### Crystals that contain arsenic: calculated maximum zone-centre phonon frequency without LO shift, elastic constant C13 and Young's modulus

Below are 8 crystals that contain arsenic. Their maximum zone-centre phonon frequency without LO shift, elastic constant C13 and Young's modulus come from PET-OMAD-S calculations carried out in UPET.

```
crystal     structure  max. phonon at Γ, no LO shift (cm⁻¹)  C13 (GPa)  Young's modulus (GPa)
KNaMg2As2        P4mm                                299.18      18.08                  41.82
Al2InBiAs2       P3m1                                336.01      34.13                  52.12
SrCd2As2        P-3m1                                166.81      29.90                  72.19
MoAs           I4_1md                                283.67     145.45                 184.00
Rb3As        P6_3/mmc                                 98.19       3.69                  13.03
Re3As2S3        P-62m                                390.31      96.24                 172.16
WSiAs          P4/nmm                                458.26     133.44                 197.86
K3As         P6_3/mmc                                137.33       4.71                  16.89
```

Crystals with a higher Young's modulus mostly have a higher maximum zone-centre phonon frequency without LO shift as well. For SrCd2As2 and KNaMg2As2, the Young's modulus is 72.19 GPa and 41.82 GPa, and the maximum zone-centre phonon frequency without LO shift is 166.81 cm⁻¹ and 299.18 cm⁻¹. Here the crystal with the higher Young's modulus has the lower maximum zone-centre phonon frequency without LO shift, against the tendency.

MoAs and Al2InBiAs2 also do not follow the rule. Judged by Young's modulus, MoAs ranks above Al2InBiAs2 (184.00 GPa against 52.12 GPa), whereas its maximum zone-centre phonon frequency without LO shift is lower than that of Al2InBiAs2, at 283.67 cm⁻¹ compared with 336.01 cm⁻¹. Among these crystals, Rb3As has the lowest maximum zone-centre phonon frequency without LO shift, 98.19 cm⁻¹, while that of WSiAs is highest, 458.26 cm⁻¹.